Band gaps for crystals that contain silver

VASP 6.6.1 calculations with revPBE gave the band gaps of the 6 crystals that contain silver tabulated below. Geometries come from a prior relaxation with PBEsol. Mean atomic mass is derived from composition and is not a calculated result.

```
crystal  structure  band gap (eV)  mean atomic mass (u)
Ni2Ag3        C2/m           0.00                 88.20
Al4CuAg       Cmmm           0.00                 46.56
CoAgSi2     Pmc2_1           0.00                 55.74
AgBiSe2       R-3m           0.18                118.70
AgBiSeS       P2/m           0.26                106.97
AgBiS2        R-3m           0.48                 95.24
```

The band gap averages 0.31 eV among the 3 crystals that contain bismuth and 0.00 eV among the others. Where the band gap is larger, the mean atomic mass is mostly higher as well. AgBiS2 is an exception: its band gap is larger than that of AgBiSe2 (0.48 eV against 0.18 eV), yet its mean atomic mass is lower (95.24 u against 118.70 u).